Data set of crystals of three elements with maximum zone-centre phonon frequency without LO shift and volume per atom

This table lists 17 crystals of three elements with their maximum zone-centre phonon frequency without LO shift and volume per atom. All values were calculated with PBE+D4 in CP2K.

| crystal | structure | max. phonon at Γ, no LO shift (cm⁻¹) | volume per atom (Å³) |
|---|---|---|---|
| NaLiC2 | Imm2 | 1865.4 | 15.3 |
| GaAlP2 | P-4m2 | 457.4 | 20.2 |
| Al3AsP2 | I-4m2 | 448.3 | 21.1 |
| Zn3CdS4 | Amm2 | 347.3 | 22.1 |
| CuAgCl2 | P-4m2 | 235.0 | 22.3 |
| AlTlP2 | R3m | 418.8 | 23.6 |
| CuHgBr2 | P-4m2 | 154.2 | 25.8 |
| Al2SbAs | P-4m2 | 364.1 | 25.9 |
| Al2SbAs | P3m1 | 360.2 | 26.0 |
| InTlP2 | R3m | 313.3 | 26.8 |
| GaIn2As3 | I-4m2 | 237.5 | 26.8 |
| InAgSe2 | I-42d | 206.0 | 28.0 |
| Cd2PCl | P3m1 | 294.7 | 28.2 |
| In2SbP | P-4m2 | 278.1 | 30.3 |
| HgZnTe2 | P-4m2 | 143.0 | 31.9 |
| HgZnTe2 | R3m | 183.6 | 32.0 |
| K2BrCl | P4/mmm | 142.2 | 33.9 |

Of all entries, K2BrCl has the largest volume per atom (33.9 Å³) and NaLiC2 the smallest (15.3 Å³). Across the table, a smaller volume per atom is mostly found in crystals whose maximum zone-centre phonon frequency without LO shift is higher.

For Cd2PCl and CuHgBr2 the tendency is reversed: maximum zone-centre phonon frequency without LO shift 294.7 cm⁻¹ against 154.2 cm⁻¹, volume per atom 28.2 Å³ against 25.8 Å³, so Cd2PCl has the higher maximum zone-centre phonon frequency without LO shift but the larger volume per atom. For the crystals that contain mercury, 3 in number, the mean volume per atom is 29.9 Å³. The rest come to 25.0 Å³.